# Density of states near the Fermi level and layer spacing of sheets that contain tin

Below are the density of states near the Fermi level and layer spacing for 11 sheets that contain tin, calculated with PBE+D3(BJ) as implemented in GPAW.

| crystal | form | DOS within 0.2 eV of the Fermi level (states/eV per atom) | layer spacing (Å) |
|---|---|---|---|
| VSnSe4 | 2 layers | 0.485 | 5.8271 |
| HgSnSe3 | 2 layers | 0.432 | 9.3057 |
| TaSnS4 | 3 layers | 0.404 | 5.6601 |
| SiSnTe2S2 | 2 layers | 0.362 | 6.2947 |
| SnTeS | 3 layers | 0.358 | 6.1109 |
| TiSnSe4 | 4 layers | 0.273 | 5.9450 |
| CdSnS3 | 2 layers | 0.262 | 8.5592 |
| HfSnTe2Se2 | 2 layers | 0.245 | 6.4810 |
| TiSn2Se6 | 2 layers | 0.241 | 5.9919 |
| HfSnTeSe3 | 2 layers | 0.215 | 6.3156 |
| Sn2TeSeS2 | 2 layers | 0.127 | 6.0724 |

In this table the density of states near the Fermi level and the layer spacing show no clear relation to each other. Looking at the layer spacing, the extremes are HgSnSe3 at 9.3057 Å and TaSnS4 at 5.6601 Å.